# Computed values of volume per atom, effective electron mass, band gap and lattice parameter c for crystals of space group C2 that contain oxygen

The table lists the volume per atom, effective electron mass, band gap and lattice parameter c of 6 crystals of space group C2 that contain oxygen, calculated with r2SCAN+rVV10 in VASP 6.6.1.

| crystal | volume per atom (Å³) | electron mass (mₑ) | band gap (eV) | c (Å) |
|---|---|---|---|---|
| Si2SnO6 | 13.6 | 0.552 | 4.0 | 5.624 |
| Si2GeO6 | 12.6 | 0.508 | 5.5 | 5.460 |
| Na2TaNbO6 | 13.2 | 2.659 | 4.3 | 5.460 |
| Li2TaNbO6 | 11.6 | 1.450 | 4.1 | 4.969 |
| CdGe2SnO7 | 12.8 | 0.268 | 2.6 | 4.854 |
| ScInSi2O7 | 11.7 | 0.537 | 4.3 | 4.693 |

The lattice parameter c and the volume per atom tend to increase together across the table. Contrary to this tendency, the volume per atom of Si2GeO6 (12.6 Å³) is smaller than that of CdGe2SnO7 (12.8 Å³), even though the lattice parameter c of Si2GeO6 (5.460 Å) is larger than that of CdGe2SnO7 (4.854 Å). Of the crystals listed, Si2SnO6 has the largest lattice parameter c (5.624 Å) and ScInSi2O7 the smallest (4.693 Å).